Crystals that contain selenium: effective electron mass, formation energy, band gap and mean nearest-neighbour distance

Calculated effective electron mass, formation energy, band gap and mean nearest-neighbour distance of 10 crystals that contain selenium. Method r2SCAN, program unnamed.

```
crystal,structure,electron mass (mₑ),formation energy (eV/atom),band gap (eV),mean nearest-neighbour distance (Å)
MgInAgSe3,Cm,0.13,-0.8291,0.67,2.5756
CaCu2SnSe3S,Cm,0.17,-0.7783,0.72,2.4310
ZnCd3HgSe5,Cc,0.07,-0.6711,0.75,2.5563
ZnCd4Te4Se,R3m,0.10,-0.5864,0.88,2.7263
AlGaAg2Se4,I-4,0.13,-0.6408,1.30,2.4666
Ca3SnSe4,Pmmm,0.17,-1.8238,1.37,2.9741
MgCd5SeS5,P31m,0.18,-0.9488,1.84,2.5164
Ge4Se7S,C2,1.14,-0.3232,2.05,2.3373
Zn3SeS2,Imm2,0.17,-0.9413,2.31,2.3509
Li8Se3O,Pm-3m,0.43,-1.4454,2.96,2.3164
```

Li8Se3O has the largest band gap (2.96 eV), and MgInAgSe3 has the smallest band gap (0.67 eV). On the whole, the larger the band gap, the larger the effective electron mass. AlGaAg2Se4 and CaCu2SnSe3S go against this. AlGaAg2Se4 has the larger band gap (1.30 eV against 0.72 eV) but a smaller effective electron mass (0.13 mₑ against 0.17 mₑ).